We consider 9 single layers. For each of them, band gap and energy above the bulk were calculated with HSE06+D3, using VASP.

| crystal | band gap (eV) | energy above the bulk (J/m²) |
|---|---|---|
| SiS | 1.08 | 0.176 |
| Sn4TeS7 | 1.62 | 0.203 |
| BiSe2 | 1.85 | 0.316 |
| ZrHf4S10 | 2.05 | 0.241 |
| WMoS4 | 2.32 | 0.350 |
| Ga2Se5 | 2.33 | 0.194 |
| V2Pd3S8 | 2.78 | 0.278 |
| MgPSe3 | 3.09 | 0.201 |
| MgCl2 | 7.50 | 0.150 |

Plotting the band gap against the energy above the bulk would give a scattered picture. In this table the two show no clear connection. Look at the column for the energy above the bulk. Its largest entry, 0.350 J/m², is that of WMoS4. Its smallest entry, 0.150 J/m², is that of MgCl2.